Calculated surface energy and mean nearest-neighbour distance of films with (001) faces

For 10 films with (001) faces, the surface energy and mean nearest-neighbour distance were calculated in UPET 0.3.1 at the PET-MAD-S 1.6 level and are listed in the table.

```
crystal         crystal structure    film  surface energy (J/m²)  mean nearest-neighbour distance (Å)
Pb4TeSe2S(001)               C2/m  21.3 Å                   0.41                               2.9119
WMo2(001)                    Fmmm  13.4 Å                   2.98                               2.6780
LaAs2(001)                 P2_1/c   5.1 Å                   0.99                               2.6593
Ti2WGe6(001)                 C222  20.1 Å                   1.41                               2.6122
TiSi2(001)                   Fddd   8.6 Å                   1.95                               2.4930
FeTe2(001)                   Pnnm   9.7 Å                   1.06                               2.4780
NbS2(001)                I4_1/amd  11.9 Å                   0.69                               2.3898
Pd4S(001)                 P-42_1c   8.3 Å                   1.41                               2.2607
K2PdF4(001)                I4/mmm  19.2 Å                   0.25                               2.2488
ZrTiO4(001)                  P2/c  10.3 Å                   1.22                               1.9308
```

The highest surface energy in the table belongs to WMo2(001) (2.98 J/m²), the lowest to K2PdF4(001) (0.25 J/m²). The mean nearest-neighbour distance and the surface energy show no clear relation in this table. Similar mean nearest-neighbour distances do not imply similar surface energies: WMo2(001) and LaAs2(001) have mean nearest-neighbour distances of 2.6780 Å and 2.6593 Å but surface energies of 2.98 J/m² and 0.99 J/m².